None of the values in this table are measured. The electron affinity, effective hole mass, ionisation energy and effective electron mass of these 8 sheets that contain sulfur come from r2SCAN+rVV10 calculations carried out in VASP 6.6.1. Before these calculations, the structures had been relaxed with r2SCAN+D3(BJ), which is not the method used for the values here.

| crystal | form | electron affinity (eV) | hole mass (mₑ) | ionisation energy (eV) | electron mass (mₑ) |
|---|---|---|---|---|---|
| WSeS | single layer | 3.77 | 0.408 | 5.60 | 0.3 |
| LuBiS2O | single layer | 3.94 | 0.088 | 4.92 | 0.1 |
| WS2 | 3 layers | 4.01 | 0.735 | 5.37 | 0.6 |
| Mo2SeS3 | 2 layers | 4.07 | 0.955 | 5.24 | 0.5 |
| WMoS4 | 2 layers | 4.23 | 0.991 | 5.60 | 0.4 |
| InS | 3 layers | 4.60 | 7.689 | 6.24 | 0.2 |
| PtSn2S6 | 2 layers | 4.91 | 0.505 | 6.61 | 0.7 |
| HfSeS | 2 layers | 5.05 | 0.226 | 6.17 | 0.5 |

You will see that ionisation energy and electron affinity tend to rise together: where the ionisation energy is higher, the electron affinity is mostly larger as well. WSeS and Mo2SeS3 run against this: WSeS has the higher ionisation energy (5.60 eV against 5.24 eV), yet its electron affinity is smaller (3.77 eV against 4.07 eV). The electron affinity runs from 3.77 eV for WSeS up to 5.05 eV for HfSeS. The 3 crystals that contain tungsten have a mean electron affinity of 4.00 eV. For the others the mean is 4.51 eV.